### Crystals that contain sulfur: calculated volume per atom and density

Using VASP with BLYP+D3(BJ), the volume per atom and density were calculated for 10 crystals that contain sulfur, and the table below presents them side by side. The mean atomic mass requires no calculation of the crystal at all, since it follows from the formula.

| crystal | structure | volume per atom (Å³) | density (g/cm³) | mean atomic mass (u) |
|---|---|---|---|---|
| MgS | wurtzite | 21.78 | 2.15 | 28 |
| NaLiZnS2 | P3m1 | 17.11 | 3.10 | 32 |
| VS2 | CdI2 type | 16.02 | 3.98 | 38 |
| BaS | rock salt | 32.88 | 4.28 | 85 |
| CdS | zinc blende | 25.40 | 4.72 | 72 |
| MoS2 | P-3m1 | 16.98 | 5.22 | 53 |
| EuS | rock salt | 24.15 | 6.33 | 92 |
| TaS2 | CdI2 type | 18.44 | 7.36 | 82 |
| PbS | WC type | 26.79 | 7.42 | 120 |
| TlS | CsCl type | 23.43 | 8.38 | 118 |

The table suggests that the mean atomic mass follows the density in the same direction, so that a higher density generally goes along with a higher mean atomic mass. A counterexample is provided by MoS2, whose density of 5.22 g/cm³ is higher than the 4.28 g/cm³ of BaS, while its mean atomic mass (53 u) is nevertheless lower than the 85 u of BaS. Although the atoms of BaS are heavier than those of MoS2, BaS has the lower density. What decides the matter is the volume per atom, which is 32.88 Å³ for BaS and 16.98 Å³ for MoS2. Because density is the mean atomic mass divided by this volume, the roomier arrangement wins out. A close similarity in density does not guarantee one in mean atomic mass. TaS2 (7.36 g/cm³) and PbS (7.42 g/cm³) are a case in point, with a mean atomic mass of 82 u and 120 u.